### A table of computed density, linear thermal expansion coefficient at 300 K, transverse speed of sound and heat capacity at 300 K for crystals of space group P4/mmm that contain selenium

Using PBEsol in VASP, we computed the density, linear thermal expansion coefficient at 300 K, transverse speed of sound and heat capacity at 300 K of 8 crystals of space group P4/mmm that contain selenium. The table summarizes these results.

| crystal | density (g/cm³) | linear thermal expansion at 300 K (×10⁻⁶/K) | transverse speed of sound (km/s) | isobaric heat capacity at 300 K (J/(K·mol of atoms)) |
|---|---|---|---|---|
| K4TeSe | 2.482 | 28.2 | 1.8 | 25.30 |
| Ba2TeSe | 5.168 | 15.6 | 2.0 | 25.10 |
| Ba2SeS | 4.784 | 13.8 | 2.3 | 24.73 |
| Sr2TeSe | 4.780 | 16.0 | 2.3 | 24.93 |
| Na4SeS | 2.314 | 25.5 | 2.7 | 24.44 |
| La2PSe | 5.981 | 9.6 | 2.7 | 24.37 |
| Sr2SeS | 4.200 | 14.3 | 2.7 | 24.45 |
| Mg2SeS | 3.524 | 16.9 | 3.7 | 23.73 |

In most cases, the crystals with a larger linear thermal expansion coefficient at 300 K have a lower density. Compare K4TeSe with Na4SeS. The linear thermal expansion coefficient at 300 K is larger for K4TeSe (28.2 ×10⁻⁶/K against 25.5 ×10⁻⁶/K). The density is higher for K4TeSe (2.482 g/cm³ against 2.314 g/cm³).